## Computed volume per atom and density of crystals that contain ruthenium

The table lists volume per atom and density for 7 crystals that contain ruthenium, calculated at the PBE level with the unnamed code. Mean atomic masses derive from the chemical formulas, not from the calculations.

```
crystal      structure  volume per atom (Å³)  density (g/cm³)  mean atomic mass (u)
Mn2RuN3          P-6m2                 14.51              4.8                    42
Ti2Al3Ru          Cmmm                 22.02              3.5                    46
RuGe4P3          Pm-3m                 17.09              5.9                    61
KRu          rock salt                 28.84              4.0                    70
Cu5Rh8RuOs2         P1                 13.52             12.5                   101
IrRu2        CdI2 type                 14.07             15.5                   131
PtRu2        CdI2 type                 14.47             15.2                   132
```

Among these crystals, IrRu2 shows the highest density and Ti2Al3Ru the lowest, with 15.5 g/cm³ and 3.5 g/cm³. A higher density tends to go with a smaller volume per atom. One departure: RuGe4P3 exceeds Mn2RuN3 in density (5.9 g/cm³ against 4.8 g/cm³), while its volume per atom of 17.09 Å³ is larger than the 14.51 Å³ of Mn2RuN3. RuGe4P3 has more volume per atom than Mn2RuN3, yet a higher density. The reason is its mean atomic mass of 61 u, compared with 42 u.